# Band gaps for a set of crystals that contain chlorine

We calculate the band gaps of 9 crystals that contain chlorine. We use HSE06+D3(BJ) and run the calculations in VASP. The table below shows the results. The geometries are those relaxed with PBEsol, not with the method used for the values. We list the mean atomic mass for comparison. It comes from the formula, not from the calculations.

```
crystal             band gap (eV)  mean atomic mass (u)
Rb2CuSbCl6 (P-3m1)          3.484                 56.89
LiBiCl6 (R-3)               1.782                 53.58
K2LaCuCl6 (Fm-3m)           3.844                 49.34
K2GeSnCl6 (P4/mmm)          0.462                 48.22
Li2CdCl4 (spinel)           5.218                 38.30
CaCl2 (fluorite)            6.278                 36.99
Na3BrCl2 (P-6m2)            5.224                 36.63
Na2CuCl3 (P-3m1)            3.656                 35.98
NaCl (rock salt)            6.562                 29.22
```

K2GeSnCl6 shows the smallest band gap, 0.462 eV. NaCl shows the largest, 6.562 eV. The table shows a trend. The band gap is usually smaller in crystals whose mean atomic mass is higher. K2GeSnCl6 has a mean atomic mass of 48.22 u and a band gap of 0.462 eV. Rb2CuSbCl6 has a higher mean atomic mass, 56.89 u. Its band gap, 3.484 eV, is nonetheless larger. This pair goes against the trend.